# Computed mean nearest-neighbour distance, maximum zone-centre phonon frequency without LO shift, effective electron mass and elastic constant C33 of crystals of four elements

The values of mean nearest-neighbour distance, maximum zone-centre phonon frequency without LO shift, effective electron mass and elastic constant C33 in the table come from PBE calculations in GPAW on 16 crystals of four elements.

```
crystal     structure  mean nearest-neighbour distance (Å)  max. phonon at Γ, no LO shift (cm⁻¹)  electron mass (mₑ)  C33 (GPa)
SrAgHSe        P4/nmm                                2.653                                843.86                0.19       49.1
Ca2GaCuSe4      I-42m                                2.574                                230.12                0.19       64.3
ZnBeCdTe3        P3m1                                2.593                                454.87                0.10       91.1
CsRb3I2Br2     I4/mmm                                3.633                                 86.40                0.38       24.0
KTaAg2S4        I-42m                                2.479                                417.20                0.53       28.2
GaCd2CuS4       I-42m                                2.397                                316.34                0.10       86.7
K4BeAsP           R3m                                2.782                                810.20                0.28       44.0
La2LuYO6         P3m1                                2.312                                548.32                1.10      141.0
Al4SbAsP2       P-42m                                2.459                                390.43                0.20      104.8
ScAlGaN3         P3m1                                2.127                                695.64                0.47      488.9
BaMoGeO6         P312                                2.018                                730.83                0.80      105.3
Al2CuAgO4       P-6m2                                1.944                                788.03                0.65      480.2
NaScTeS           R3m                                2.781                                286.40                0.68       64.5
Zn2HgSe2S       I-4m2                                2.475                                266.38                0.05       75.7
LiGaAsI           R3m                                2.579                                359.00                0.07       52.7
NaAgBrCl          R3m                                2.850                                155.87                0.31       37.6
```

The elastic constant C33 reaches its maximum for ScAlGaN3 (488.9 GPa) and its minimum for CsRb3I2Br2 (24.0 GPa). Where the mean nearest-neighbour distance is larger, the elastic constant C33 is usually lower.

NaScTeS and KTaAg2S4 run against this tendency: NaScTeS has the larger mean nearest-neighbour distance of the two (2.781 Å against 2.479 Å), yet its elastic constant C33, 64.5 GPa, is higher than that of KTaAg2S4, 28.2 GPa. The 3 crystals that contain aluminium have a mean elastic constant C33 of 358.0 GPa, the others one of 66.5 GPa.

Calculations of this kind do not show whether all of these crystals can be made, and some of them exist only on paper.